The table below gives the electron affinity and band gap of 6 films that contain arsenic. All values come from HSE06@PBE calculations carried out in GPAW. All structures enter these calculations after a prior relaxation with PBE.

| crystal | crystal structure | film | electron affinity (eV) | band gap (eV) |
|---|---|---|---|---|
| Ga3As2P(010) | Imm2 | 6.0 Å | 4.5 | 1.047 |
| Al2GaAsP2(010) | Imm2 | 11.8 Å | 4.0 | 1.761 |
| Al2GaAs2P(010) | – | 12 Å, P at the surface | 4.0 | 1.703 |
| Al2InAs3(11-20) | P3m1 | 8.3 Å | 3.8 | 1.830 |
| AlGaInAs3(010) | Imm2 | 8.3 Å | 3.7 | 1.704 |
| Al2GaSb2As(11-20) | P3m1 | 4.3 Å | 3.4 | 2.102 |

The electron affinity spans a range from 3.4 eV for Al2GaSb2As(11-20) to 4.5 eV for Ga3As2P(010). The electron affinity and the band gap largely run against each other: where the electron affinity is larger, the band gap is usually smaller. Al2GaAsP2(010) and AlGaInAs3(010) depart from the trend. With an electron affinity of 4.0 eV, Al2GaAsP2(010) exceeds AlGaInAs3(010) (3.7 eV), yet the band gap of Al2GaAsP2(010), 1.761 eV, is larger than that of AlGaInAs3(010), 1.704 eV. The mean electron affinity is 4.2 eV among the 3 crystals that contain phosphorus and 3.6 eV among the others.